### Data on films with (11-20) faces: surface energy and mean nearest-neighbour distance

All surface energy and mean nearest-neighbour distance values for the 8 films with (11-20) faces below were calculated in MACE at the MACE-MPA-0 level.

\begin{tabular}{lrrrr}
\hline
crystal & crystal structure & film & surface energy (J/m²) & mean nearest-neighbour distance (Å) \\
\hline
GeSnTeSe(11-20) & R3m & 19.1 Å & 0.27 & 2.7688 \\
Al2BiAs(11-20) & P3m1 & 8.6 Å & 0.30 & 2.5378 \\
Li5NCl2(11-20) & R-3m & 3.6 Å & 0.37 & 2.0839 \\
AlInAs2(11-20) & R3m & 4.2 Å & 0.46 & 2.4854 \\
CaCu2S2(11-20) & P-3m1 & 7.7 Å & 0.53 & 2.4091 \\
CuAuSn2(11-20) & P-3m1 & 4.3 Å & 0.58 & 2.6638 \\
MgZn2O3(11-20) & P3m1 & 8.1 Å & 1.08 & 1.9465 \\
Al2GaInN4(11-20) & P3m1 & 8.1 Å & 1.47 & 1.9053 \\
\hline
\end{tabular}

The surface energy is highest for Al2GaInN4(11-20), at 1.47 J/m², and lowest for GeSnTeSe(11-20), at 0.27 J/m². There is a general tendency for the surface energy to be lower in crystals whose mean nearest-neighbour distance is larger. This is not without exceptions. CuAuSn2(11-20), whose mean nearest-neighbour distance of 2.6638 Å is larger than that of Li5NCl2(11-20) (2.0839 Å), has a surface energy of 0.58 J/m², which is higher than the 0.37 J/m² of Li5NCl2(11-20).